The effective hole mass, mean nearest-neighbour distance, minimum direct gap and effective electron mass of crystals of space group R3m from calculation

Table 1 lists the effective hole mass, mean nearest-neighbour distance, minimum direct gap and effective electron mass of 9 crystals of space group R3m. I calculated all values with PBE in VASP 6.6.1.

| crystal | hole mass (mₑ) | mean nearest-neighbour distance (Å) | minimum direct gap (eV) | electron mass (mₑ) |
|---|---|---|---|---|
| Mg2Zn3Se2S3 | 0.43 | 2.42 | 1.5 | 0.17 |
| NbCu3Se3S | 0.65 | 2.38 | 1.9 | 1.14 |
| Al4GaAs4P | 0.21 | 2.45 | 1.2 | 0.10 |
| Al5SbAs2P2 | 0.28 | 2.45 | 0.6 | 0.34 |
| Al6InSb7 | 0.18 | 2.71 | 0.7 | 0.06 |
| Mg2Pb3SeS4 | 0.26 | 2.81 | 1.0 | 0.30 |
| Mg2Zn3Se5 | 0.34 | 2.51 | 1.5 | 0.12 |
| LaSc2In2N5 | 0.61 | 2.34 | 1.3 | 0.66 |
| Mg2ZnHgTe4 | 0.18 | 2.78 | 0.6 | 0.07 |

As a rule, though not without exception, a crystal with a larger effective hole mass has a smaller mean nearest-neighbour distance here. An exception is Mg2Pb3SeS4: its effective hole mass of 0.26 mₑ is larger than that of Al6InSb7 (0.18 mₑ), but its mean nearest-neighbour distance is larger, 2.81 Å compared with 2.71 Å. The calculated mean nearest-neighbour distance is smallest for LaSc2In2N5, with 2.34 Å, and largest for Mg2Pb3SeS4, with 2.81 Å.